### Computed longitudinal speed of sound and maximum zone-centre phonon frequency without LO shift for crystals of space group Imm2

Here are 17 crystals of space group Imm2, each with its longitudinal speed of sound and maximum zone-centre phonon frequency without LO shift. The numbers come from calculations with PET-OMat-S, run in UPET.

```
crystal     longitudinal speed of sound (km/s)  max. phonon at Γ, no LO shift (cm⁻¹)
PtGe2Te2Se                                 3.0                                 245.8
Ta2W2Si7Ge                                 6.3                                 377.9
LaYAl2Si2                                  5.8                                 442.7
Mg4CdSe4S                                  4.4                                 336.7
AlGaInAs3                                  4.6                                 348.2
YScInN3                                    6.8                                 518.9
GaInBN3                                    6.8                                 879.8
B3SbAsP                                    7.3                                 703.4
Ge5SnPb4                                   3.2                                 196.1
CoNiRu                                     5.9                                 266.2
Cd5Se4S                                    3.6                                 252.8
B3P2N                                     11.8                                 963.2
Ge9Pb                                      4.1                                 266.5
GaIn2SbAs2                                 3.9                                 230.8
GeSn5C4                                    5.2                                 586.5
AlGaInP3                                   5.8                                 418.8
AlGaInSb3                                  3.8                                 306.2
```

There is a clear tendency here. The maximum zone-centre phonon frequency without LO shift is usually higher when the longitudinal speed of sound is higher. Ta2W2Si7Ge and GeSn5C4 go against this tendency. Ta2W2Si7Ge has the higher longitudinal speed of sound, 6.3 km/s against 5.2 km/s. Yet its maximum zone-centre phonon frequency without LO shift is lower, 377.9 cm⁻¹ against 586.5 cm⁻¹. A calculation does not prove that a crystal can be made. Some of the crystals here exist only on paper.